Below you find the Poisson's ratio, formation energy and Young's modulus for 8 crystals with the cubic perovskite structure. The numbers are calculated values. We used optB88-vdW in SIESTA.

```
crystal  Poisson's ratio  formation energy (eV/atom)  Young's modulus (GPa)
LaGaO3              0.25                     -2.9296                 270.47
BaTaO3              0.27                     -3.3996                 256.62
GaBiO3              0.27                     -1.5483                 238.47
SrTaO3              0.30                     -3.3813                 232.41
CaTaO3              0.34                     -3.2534                 184.49
KPbCl3              0.34                     -1.6851                  23.55
RbHgBr3             0.34                     -1.4164                  28.81
KHgCl3              0.35                     -1.4461                  30.81
```

In most cases a higher Young's modulus goes with a lower Poisson's ratio. Take KHgCl3 and KPbCl3. The Young's modulus of KHgCl3 is higher, 30.81 GPa against 23.55 GPa. But its Poisson's ratio is higher, 0.35 against 0.34. The Poisson's ratio spans a range from 0.25 for LaGaO3 to 0.35 for KHgCl3.